The table lists the effective hole mass, effective electron mass and minimum direct gap of 8 crystals that contain sulfur, calculated with PBEsol+D3(BJ) in SIESTA. The crystal structures come from an earlier relaxation with r2SCAN+D3(BJ).

| crystal | hole mass (mₑ) | electron mass (mₑ) | minimum direct gap (eV) |
|---|---|---|---|
| In4Se3S (Pm) | 0.15 | 0.1 | 0.440 |
| Ga4TeSe2S (P3m1) | 0.26 | 0.1 | 0.470 |
| GaIn3Se2S2 (R3m) | 0.26 | 0.1 | 0.506 |
| Ga7InSe7S (P3m1) | 0.27 | 0.1 | 0.872 |
| Al4TeSe2S (P3m1) | 0.31 | 0.5 | 1.354 |
| Ga4SeS3 (Cm) | 0.37 | 0.2 | 1.371 |
| Hg3AsSe3SI (P6_3mc) | 1.28 | 0.2 | 1.461 |
| GaInS3 (Cmc2_1) | 0.77 | 0.2 | 1.860 |

The smallest minimum direct gap belongs to In4Se3S (0.440 eV), the largest minimum direct gap to GaInS3 (1.860 eV). As a rule, the effective hole mass is larger where the minimum direct gap is larger. The tendency does not hold for GaInS3 and Hg3AsSe3SI. Although GaInS3 has a larger minimum direct gap (1.860 eV against 1.461 eV), its effective hole mass is smaller than that of Hg3AsSe3SI (0.77 mₑ against 1.28 mₑ).